The table lists the ionisation energy, mean nearest-neighbour distance, electron affinity and surface energy of 19 films with (010) faces that contain oxygen. All values were calculated with PBEsol in the unnamed code.

```
crystal           crystal structure    film  ionisation energy (eV)  mean nearest-neighbour distance (Å)  electron affinity (eV)  surface energy (J/m²)
Nb2Cu3O8(010)                   P-1   4.8 Å                   7.750                                 1.85                    7.43                  1.267
PbO2(010)                      Pbcn  11.9 Å                   7.316                                 2.12                    7.08                  0.982
ZrGeO4(010)                    Cmmm  10.0 Å                   6.961                                 1.94                    6.24                  1.262
HfTiO4(010)                      Pc   4.9 Å                   7.762                                 1.90                    4.34                  0.844
SrW2O6(010)                    C2/m   4.4 Å                   6.376                                 1.88                    3.88                  1.078
YNbO4(010)                     C2/c  16.4 Å                   7.114                                 1.93                    3.82                  1.300
TaAlO4(010)                    Pbcn  16.9 Å                   7.079                                 1.85                    3.79                  1.380
In2Ag3BiO6(010)                C2/m   5.1 Å                   4.904                                 2.05                    3.76                  0.883
ZrO2(010)                    Pca2_1  10.1 Å                   7.080                                 2.06                    3.75                  1.777
Na2GaCoO4(010)                 C2/m   7.3 Å                   3.354                                 1.99                    3.33                  1.569
SbPO4(010)                   P2_1/m  18.2 Å                   6.786                                 1.65                    3.18                  0.175
ScTaO4(010)                    P2/c  17.0 Å                   7.031                                 1.94                    2.99                  0.945
LaTaO4(010)                    P2/c  17.0 Å                   6.829                                 1.99                    2.99                  0.651
Ba2LaTaO6(010)                 C2/m   9.1 Å                   5.088                                 2.14                    2.89                  1.178
La2ScInO6(010)               P2_1/c   5.9 Å                   5.390                                 2.10                    2.61                  1.089
BaSrZn2S2O2(010)               Amm2   3.9 Å                   5.097                                 2.11                    2.38                  0.553
Mg4ZnO5(010)                   Immm   4.2 Å                   5.035                                 2.10                    2.38                  0.955
SrCa4O5(010)                   C2/m   3.4 Å                   3.688                                 2.15                    1.35                  1.160
CaO2(010)                      C2/c   8.9 Å                   3.492                                 1.75                    1.34                  1.365
```

In this set, the electron affinity does not follow the surface energy in any clear way. The surface energy hardly separates TaAlO4(010) (1.380 J/m²) from CaO2(010) (1.365 J/m²). The electron affinity does, with 3.79 eV against 1.34 eV. ZrO2(010) has the highest surface energy in the table, at 1.777 J/m². SbPO4(010) has the lowest, at 0.175 J/m².